The table lists the formation energy and band gap of 16 crystals with the half-Heusler structure, calculated with LDA in CP2K.

```json
[
  {"crystal": "MnCoTe", "formation energy (eV/atom)": 0.03, "band gap (eV)": 0.00},
  {"crystal": "InNiSb", "formation energy (eV/atom)": -0.13, "band gap (eV)": 0.00},
  {"crystal": "MgAgBi", "formation energy (eV/atom)": -0.16, "band gap (eV)": 0.00},
  {"crystal": "ZnNiSb", "formation energy (eV/atom)": -0.19, "band gap (eV)": 0.00},
  {"crystal": "MnCoS", "formation energy (eV/atom)": -0.20, "band gap (eV)": 0.00},
  {"crystal": "MgAgSb", "formation energy (eV/atom)": -0.25, "band gap (eV)": 0.00},
  {"crystal": "MgNiSb", "formation energy (eV/atom)": -0.32, "band gap (eV)": 0.00},
  {"crystal": "ZrCoBi", "formation energy (eV/atom)": -0.48, "band gap (eV)": 1.03},
  {"crystal": "TiNiSn", "formation energy (eV/atom)": -0.56, "band gap (eV)": 0.53},
  {"crystal": "TiCoSb", "formation energy (eV/atom)": -0.69, "band gap (eV)": 1.16},
  {"crystal": "TiNiGe", "formation energy (eV/atom)": -0.74, "band gap (eV)": 0.72},
  {"crystal": "CsKTe", "formation energy (eV/atom)": -1.03, "band gap (eV)": 1.79},
  {"crystal": "RbKTe", "formation energy (eV/atom)": -1.03, "band gap (eV)": 1.95},
  {"crystal": "CsKSe", "formation energy (eV/atom)": -1.08, "band gap (eV)": 1.81},
  {"crystal": "CsKO", "formation energy (eV/atom)": -1.12, "band gap (eV)": 2.20},
  {"crystal": "CsKS", "formation energy (eV/atom)": -1.12, "band gap (eV)": 2.03}
]
```

Crystals with a larger band gap mostly have a lower formation energy. Compare ZrCoBi with TiNiSn: the band gap is 1.03 eV and 0.53 eV respectively, so ZrCoBi has the larger band gap, yet its formation energy is higher (−0.48 eV/atom against −0.56 eV/atom). In the series CsKO 2.20 eV, CsKS 2.03 eV, CsKSe 1.81 eV, CsKTe 1.79 eV, only one element changes, going down a group, and the band gap falls at each step. For the 5 crystals that contain potassium, the mean band gap is 1.96 eV. The remaining crystals give 0.31 eV.

With LDA, calculated band gaps tend to come out smaller than those measured.